Calculations with PBEsol, carried out in the unnamed code, provide the density of states near the Fermi level, c-axis product of resistivity and mean free path and basal-plane Drude plasma energy of the 8 crystals that contain platinum listed below.

\begin{tabular}{lrrrr}
\hline
crystal & structure & DOS within 0.2 eV of the Fermi level (states/eV per atom) & c-axis product of resistivity and mean free path (×10⁻¹⁶ Ω m²) & basal-plane Drude plasma energy (eV) \\
\hline
Pt3Rh & P4/mmm & 1.892 & 4.114 & 7.9 \\
PdPt2 & I4/mmm & 1.880 & 4.071 & 7.7 \\
Al2CuPt3 & P4/mmm & 0.293 & 26.498 & 7.5 \\
PtIrSi2 & P4/mmm & 0.648 & 5.131 & 6.9 \\
Al3Ni2Pt & P4/mmm & 0.387 & 9.830 & 6.7 \\
MgTiPt2 & P4/mmm & 0.594 & 10.230 & 4.5 \\
PtSn & P6/mmm & 0.768 & 8.616 & 3.4 \\
TiAlPt2 & P4mm & 0.516 & 11.039 & 2.9 \\
\hline
\end{tabular}

At 1.892 states/eV per atom, the density of states near the Fermi level of Pt3Rh is the highest in this set. That of Al2CuPt3, at 0.293 states/eV per atom, is the lowest. As a rule, though not without exceptions, the crystals with the larger c-axis product of resistivity and mean free path are those with the lower density of states near the Fermi level. This does not hold for Pt3Rh and PdPt2. The c-axis product of resistivity and mean free path is 4.114 ×10⁻¹⁶ Ω m² for Pt3Rh and 4.071 ×10⁻¹⁶ Ω m² for PdPt2, whereas the density of states near the Fermi level is 1.892 states/eV per atom for Pt3Rh and 1.880 states/eV per atom for PdPt2, so that the density of states near the Fermi level of Pt3Rh is higher. Averaged over the 3 crystals that contain aluminium, the density of states near the Fermi level is 0.399 states/eV per atom. For the others, the average is 1.156 states/eV per atom.